The table below lists the density and minimum direct gap of 9 crystals of three elements, calculated with PBEsol in GPAW.

| crystal | structure | density (g/cm³) | minimum direct gap (eV) |
|---|---|---|---|
| Cs2PbO3 | Cmcm | 6.5 | 1.617 |
| K2SnF6 | Fm-3m | 3.4 | 5.582 |
| TaNbO5 | Pmn2_1 | 6.1 | 2.890 |
| CsLiGe2 | Imm2 | 2.9 | 0.520 |
| In6WO12 | R-3 | 7.6 | 2.139 |
| MgZr2O5 | Cmcm | 4.5 | 4.455 |
| CaTeO3 | P2_1/m | 4.7 | 2.827 |
| NaNbN2 | R-3m | 5.1 | 1.315 |
| ZnCdSe2 | Pmc2_1 | 5.6 | 0.789 |

- Knowing the minimum direct gap of a crystal here tells you little about its density.
- In6WO12 has the highest density, 7.6 g/cm³, and CsLiGe2 the lowest, 2.9 g/cm³.
- Averaged over the 5 crystals that contain oxygen, the density is 5.9 g/cm³. The remaining crystals average 4.2 g/cm³.